## Screening of crystals that contain sulfur by density and band gap

Using Quantum ESPRESSO with PBEsol, we computed the density and band gap for a set of 6 crystals that contain sulfur, listed in the table that follows. One column, the mean atomic mass, is simply worked out from the formula rather than calculated.

```
crystal      structure  mean atomic mass (u)  density (g/cm³)  band gap (eV)
Pb7Se3S4          R-3m                   130             8.05           0.17
Co3S4            Fd-3m                    44             5.30           0.00
Rb4WS4           P-43m                    73             3.78           0.00
CaAlInTe2S2         C2                    72             3.98           2.24
Au8S             F-43m                   179            15.59           0.00
Al4CSN2          I-42m                    23             2.96           0.78
```

Crystals with a higher mean atomic mass mostly have a higher density as well, though the trend is not strict. An exception to this trend shows up with Rb4WS4 and Co3S4. Although Rb4WS4 has the higher mean atomic mass of the two (73 u against 44 u), its density is lower, at 3.78 g/cm³ against 5.30 g/cm³. Why is Rb4WS4 less dense than Co3S4 when its atoms are heavier? Each atom takes up more room (31.917 Å³ against 13.661 Å³), and that outweighs the extra mass. The density spans from 2.96 g/cm³ for Al4CSN2 up to 15.59 g/cm³ for Au8S.